The table gives the change in volume per atom and distance to the site's neighbours calculated for 7 sodium-doped crystals. The calculations were performed with the unnamed plane-wave code at the PBE level.

| crystal | crystal structure | defect | change in volume (%) | mean distance to neighbours (Å) |
|---|---|---|---|---|
| Mg3SbAs | Pmm2 | Na-doped, cell of 30 atoms | 0.2 | 3.073 |
| Ca2Mg4AsN3 | Cm | Na-doped, cell of 30 atoms | -0.4 | 2.722 |
| SrCaTi2O6 | I-42m | Na-doped, cell of 40 atoms | -0.5 | 2.779 |
| Pb4TeSeS2 | P2/m | Na-doped, cell of 32 atoms | -1.6 | 3.077 |
| Sn3Te2S | P-3m1 | Na-doped, cell of 24 atoms | -1.0 | 3.176 |
| CaO | I4/mmm | Na-doped, +3% biaxial strain in the (001) plane, cell of 32 atoms | -0.2 | 2.545 |
| SnPb2TeSe2 | Immm | Na-doped, cell of 30 atoms | -0.7 | 3.134 |

On the whole, crystals with a larger distance to the site's neighbours are found to have a smaller change in volume per atom. An exception is found for Na-doped Mg3SbAs and Na-doped Ca2Mg4AsN3. The distance to the site's neighbours of Na-doped Mg3SbAs is larger (3.073 Å against 2.722 Å), yet its change in volume per atom is larger (0.2 % against -0.4 %).